The table below lists the change in volume per atom, maximum gap near the Fermi level and distance to the site's neighbours of 16 point defects in crystals that contain gallium, all calculated with PBE in GPAW.

| crystal | crystal structure | defect | change in volume (%) | max. gap near the Fermi level (eV) | mean distance to neighbours (Å) |
|---|---|---|---|---|---|
| CaGaGeH | P3m1 | Si-doped, cell of 36 atoms | -0.3 | 0.35 | 1.62 |
| VGaC2 | R3m | W-doped, cell of 28 atoms | 1.0 | 0.57 | 1.98 |
| GaAs | zinc blende | B-doped, cell of 32 atoms | -3.1 | 0.25 | 2.17 |
| Ga2CS | P3m1 | 12.5% Cd, +2% biaxial strain in the (0001) plane | 2.0 | 0.41 | 2.26 |
| GaInCu2S4 | I-4 | Zn-doped, cell of 32 atoms | 1.9 | 0.21 | 2.39 |
| Ga3AsP2 | P3m1 | Al-doped, cell of 24 atoms | -0.1 | 0.96 | 2.40 |
| GaAlAs2 | Cm | 5.56% Si | -0.2 | 0.87 | 2.42 |
| Al2Ga3As5 | Imm2 | Si-doped, cell of 30 atoms | 0.5 | 0.62 | 2.44 |
| Ga3AlAs4 | P3m1 | Si-doped, cell of 32 atoms | 0.2 | 0.26 | 2.45 |
| AlGa2As3 | Cm | Zn-doped, cell of 24 atoms | -0.3 | 0.50 | 2.47 |
| Ga2HgSe4 | I-4 | 10% Ti | 0.8 | 1.02 | 2.47 |
| Al3Ga2InAs6 | Cm | Si-doped, cell of 24 atoms | -0.2 | 0.55 | 2.48 |
| Al3GaSb2As2 | Fmm2 | Si-doped, cell of 32 atoms | 0.0 | 0.29 | 2.55 |
| ZnGa2Se4 | I-4 | 25% Ge, +3% biaxial strain in the (001) plane | 1.3 | 0.55 | 2.57 |
| Al2GaSb3 | Imm2 | Sn-doped, cell of 30 atoms | 0.1 | 0.73 | 2.66 |
| Ga7Te10 | R32 | Sb-doped, cell of 34 atoms | 1.9 | 0.92 | 2.67 |

Knowing the change in volume per atom of a crystal in this table tells us little about its distance to the site's neighbours. The mean change in volume per atom is -0.4 % for the 8 crystals that contain arsenic and 1.1 % for all other crystals in the table. The change in volume per atom ranges from -3.1 % for B-doped GaAs to 2.0 % for Ga2CS with 12.5% Cd.